**Results for films with (11-20) faces: ionisation energy, band gap and electron affinity**

The table gives ionisation energy, band gap and electron affinity for 10 films with (11-20) faces, calculated with PBEsol+D3 in SIESTA. Geometries come from an earlier relaxation with PBEsol.

| crystal | crystal structure | film | ionisation energy (eV) | band gap (eV) | electron affinity (eV) |
|---|---|---|---|---|---|
| GaAlN2(11-20) | P3m1 | 7.9 Å | 5.71 | 2.20 | 3.5 |
| La2SO2(11-20) | P-3m1 | 8.0 Å | 4.02 | 2.47 | 1.5 |
| Zn2CdSe2S(11-20) | P3m1 | 4.0 Å | 5.84 | 2.66 | 3.2 |
| CsLuS2(11-20) | P6_3/mmc | 7.9 Å | 3.94 | 2.43 | 1.5 |
| Ga5As3P2(11-20) | R3m | 5.9 Å | 5.09 | 0.23 | 4.9 |
| Al2O3(11-20) | R-3c | 9.5 Å | 7.02 | 3.21 | 3.8 |
| Mg3P2(11-20) | P-3m1 | 6.2 Å | 4.52 | 0.68 | 3.8 |
| AlIn3P4(11-20) | P3m1 | 10.2 Å | 5.26 | 1.50 | 3.8 |
| AlGa2As2P(11-20) | P3m1 | 5.9 Å | 5.21 | 0.27 | 4.9 |
| GaSb(11-20) | wurtzite | 8.6 Å | 4.72 | 1.00 | 3.7 |

A larger electron affinity tends to go with a smaller band gap, though not in every case. Not every pair follows the tendency. Al2O3(11-20) has a larger electron affinity than GaAlN2(11-20) (3.8 eV and 3.5 eV), but its band gap is larger (3.21 eV and 2.20 eV). Al2O3(11-20) has the largest band gap in the table, at 3.21 eV, and Ga5As3P2(11-20) the smallest, at 0.23 eV.